PBE calculations in the unnamed plane-wave code supplied the formation energy, mean nearest-neighbour distance and maximum atomic spin moment of the 11 crystals that contain copper in the following table.

```
crystal	structure	formation energy (eV/atom)	mean nearest-neighbour distance (Å)	max. spin moment of an atom (μB)
Sc2CuPbO6	P-6m2	-1.9296	2.049	0.15
ZnCdCu2F8	I422	-1.8247	1.986	0.71
ZnCuF4	I4/mcm	-1.8131	1.974	0.71
FeCuC2O6	R-3	-1.1443	1.465	3.67
Cd3CuO4	C2/m	-0.7806	2.184	0.56
MgCu5O6	P3m1	-0.7581	1.952	0.37
LiMn4CuS8	F-43m	-0.6765	2.303	2.37
MnCdCu4Sn2S8	Amm2	-0.4182	2.361	4.00
Al7Co4Cu3	P3m1	-0.0893	2.472	1.18
Mn3Cu3AsP2	P-62m	-0.0699	2.382	2.99
Mn4FeCo4Ni4Cu3	I4mm	0.0448	2.446	2.83
```

On the whole, the mean nearest-neighbour distance is larger where the formation energy is higher. The tendency fails for FeCuC2O6 relative to Sc2CuPbO6: the formation energy is higher for FeCuC2O6 (−1.1443 eV/atom, as against −1.9296 eV/atom), whereas the mean nearest-neighbour distance is smaller (1.465 Å, as against 2.049 Å). MgCu5O6 and ZnCdCu2F8 likewise depart from the tendency. With −0.7581 eV/atom against −1.8247 eV/atom, MgCu5O6 has the higher formation energy, but its mean nearest-neighbour distance (1.952 Å) is smaller than that of ZnCdCu2F8 (1.986 Å). Of the crystals in the table, Al7Co4Cu3 has the largest mean nearest-neighbour distance, at 2.472 Å, and FeCuC2O6 the smallest, at 1.465 Å.